# The work function and density of states near the Fermi level of films with (001) faces

Using SIESTA 5.4.2 at the revPBE level, the work function and density of states near the Fermi level were worked out for 12 films with (001) faces, as the table shows. Before these calculations, the crystal structures had been relaxed with PBEsol.

```
crystal       crystal structure    film  work function (eV)  DOS within 0.2 eV of the Fermi level (states/eV per atom)
VO2(001)               P4_2/mnm   5.6 Å                4.50                                                       0.46
AlCo(001)                 P2_13  11.4 Å                4.24                                                       1.12
NbIrSi(001)                Pnma  10.9 Å                3.97                                                       0.69
Co(001)                     fcc   3.5 Å                4.11                                                       1.14
TiSiGe(001)                C2/c   4.3 Å                3.52                                                       0.70
Si(001)                I4_1/amd  22.4 Å                4.21                                                       0.37
TiB(001)                   Pnma   9.1 Å                3.17                                                       0.71
HfCuGe(001)              I4/mmm   6.7 Å                3.19                                                       0.35
YSb(001)              rock salt  12.2 Å                3.79                                                       0.14
Hf2NbN3(001)               Immm   4.7 Å                3.15                                                       0.67
AuPd2(001)                 Cmcm   5.9 Å                5.03                                                       1.23
CoNiSi2(001)               P2_1   4.4 Å                4.52                                                       0.55
```

The density of states near the Fermi level ranged from 0.14 states/eV per atom for YSb(001) to 1.23 states/eV per atom for AuPd2(001). No clear link between the work function and the density of states near the Fermi level emerged from these values.